# Crystals that contain cobalt: calculated shear modulus and density

Calculated values of the shear modulus and density are reported for 14 crystals that contain cobalt. MACE was used throughout, with MACE-MPA-0 as the method.

| crystal | structure | shear modulus (GPa) | density (g/cm³) |
|---|---|---|---|
| Cs4MnCoS4 | I222 | 7 | 3.872 |
| CoNiSi | half-Heusler | 8 | 6.171 |
| Li2CoSnS4 | I-42m | 16 | 3.150 |
| Li4In2CoCu | R3m | 29 | 5.066 |
| Co3Ru2Si10 | R-3m | 33 | 5.284 |
| Co3RuSi2Ge2 | Cm | 72 | 7.521 |
| Mn3Fe2CoPt2 | C2/m | 72 | 11.392 |
| CoCu2Pt | P4mm | 72 | 12.323 |
| V2CoRuSi2 | Pmn2_1 | 73 | 6.816 |
| TiNbCo6 | P4/mmm | 98 | 8.605 |
| TaNbCoRu5 | Immm | 102 | 11.962 |
| VCo4W3P4 | Pm | 110 | 11.254 |
| Co3Pt2Mo5 | P4/mmm | 119 | 12.454 |
| CoNiRu | P3m1 | 124 | 9.927 |

A higher shear modulus is generally accompanied by a higher density, although the trend is not strict. Contrary to this tendency, CoNiRu has a higher shear modulus than CoCu2Pt (124 GPa against 72 GPa), while its density is lower (9.927 g/cm³ against 12.323 g/cm³). Nearly the same shear modulus is calculated for CoCu2Pt (72 GPa) and V2CoRuSi2 (73 GPa), while the values of the density, 12.323 g/cm³ and 6.816 g/cm³, are clearly different. The lowest shear modulus is obtained for Cs4MnCoS4, with 7 GPa, and the highest for CoNiRu, with 124 GPa.

Calculations of this kind do not establish whether all of these crystals can be made, and some of them exist only on paper.